**Values of formation energy, bulk modulus and maximum zone-centre phonon frequency without LO shift for crystals that contain phosphorus**

The table lists the formation energy, bulk modulus and maximum zone-centre phonon frequency without LO shift of 9 crystals that contain phosphorus, calculated with PBE in VASP.

| crystal | structure | formation energy (eV/atom) | bulk modulus (GPa) | max. phonon at Γ, no LO shift (cm⁻¹) |
|---|---|---|---|---|
| TiFeP | half-Heusler | -0.7038 | 157.0 | 294.11 |
| AlB2PN2 | I-4m2 | -0.5900 | 207.4 | 925.39 |
| Al2AsP | Pm | -0.5536 | 74.7 | 420.49 |
| Al2Ga3InP6 | Pm | -0.4481 | 75.4 | 426.33 |
| Li5InP | P4/mmm | -0.4190 | 27.7 | 452.84 |
| AlInP2 | R3m | -0.4022 | 69.9 | 407.85 |
| Ga5As2P3 | R3m | -0.3827 | 70.1 | 360.55 |
| GaIn2As2P | I-4m2 | -0.2614 | 55.4 | 295.90 |
| In4As3P | Pmm2 | -0.2340 | 50.9 | 287.57 |

A higher bulk modulus mostly goes with a lower formation energy in these crystals. An exception is Ga5As2P3: its bulk modulus is higher than that of Li5InP (70.1 GPa against 27.7 GPa), yet its formation energy is higher (-0.3827 eV/atom against -0.4190 eV/atom).